Calculated minimum direct gaps of crystals that contain lithium

We calculated the minimum direct gaps of 11 crystals that contain lithium with HSE06@PBE, using GPAW 26.7.0, and collected the results in the table below. Relaxation of the structures was done separately, with PBEsol. Unlike the other columns, the mean atomic mass needs no calculation. The formula gives it.

```json
[
  {"crystal": "LiMgN", "structure": "P4_2/mmc", "mean atomic mass (u)": 15.1, "minimum direct gap (eV)": 3.29},
  {"crystal": "LiBeP", "structure": "P4/nmm", "mean atomic mass (u)": 15.6, "minimum direct gap (eV)": 2.31},
  {"crystal": "Li4AsH", "structure": "I4_1/a", "mean atomic mass (u)": 17.3, "minimum direct gap (eV)": 2.05},
  {"crystal": "RbLiF2", "structure": "C2/c", "mean atomic mass (u)": 32.6, "minimum direct gap (eV)": 8.66},
  {"crystal": "Li2TaNbO6", "structure": "P4/mmm", "mean atomic mass (u)": 38.4, "minimum direct gap (eV)": 3.95},
  {"crystal": "Li2TaNbO6", "structure": "P4/m", "mean atomic mass (u)": 38.4, "minimum direct gap (eV)": 4.25},
  {"crystal": "LiInC", "structure": "P6_3/mmc", "mean atomic mass (u)": 44.6, "minimum direct gap (eV)": 0.90},
  {"crystal": "Li6MgBr8", "structure": "Fm-3m", "mean atomic mass (u)": 47.0, "minimum direct gap (eV)": 5.98},
  {"crystal": "NaLiTa2O6", "structure": "Cmmm", "mean atomic mass (u)": 48.8, "minimum direct gap (eV)": 4.64},
  {"crystal": "LiGaTe2", "structure": "I-42d", "mean atomic mass (u)": 83.0, "minimum direct gap (eV)": 2.53},
  {"crystal": "NaLiBi2Se4", "structure": "P4mm", "mean atomic mass (u)": 95.5, "minimum direct gap (eV)": 0.46}
]
```

Knowing the minimum direct gap of a crystal in this table says little about its mean atomic mass.